For each of 6 crystals of space group R3m that contain nitrogen, the table gives the transverse speed of sound, elastic constant C13 and mean nearest-neighbour distance as calculated with MACE-MPA-0 in MACE 0.3.16.

| crystal | transverse speed of sound (km/s) | C13 (GPa) | mean nearest-neighbour distance (Å) |
|---|---|---|---|
| ZrTi2NbN4 | 4.391 | 206 | 2.177 |
| Hf2NbCr2N5 | 3.317 | 175 | 2.157 |
| InBSbN | 1.917 | 42 | 1.888 |
| Zr4HfCN4 | 4.237 | 172 | 2.285 |
| AlFe3N4 | 3.043 | 58 | 1.845 |
| Al5P4N | 4.043 | 64 | 2.235 |

As a tendency, a larger mean nearest-neighbour distance goes with a higher transverse speed of sound. For InBSbN and AlFe3N4 the order is different: InBSbN has the larger mean nearest-neighbour distance (1.888 Å versus 1.845 Å), while its transverse speed of sound (1.917 km/s) is lower than that of AlFe3N4 (3.043 km/s). Zr4HfCN4 has the largest mean nearest-neighbour distance (2.285 Å), while AlFe3N4 has the smallest mean nearest-neighbour distance (1.845 Å).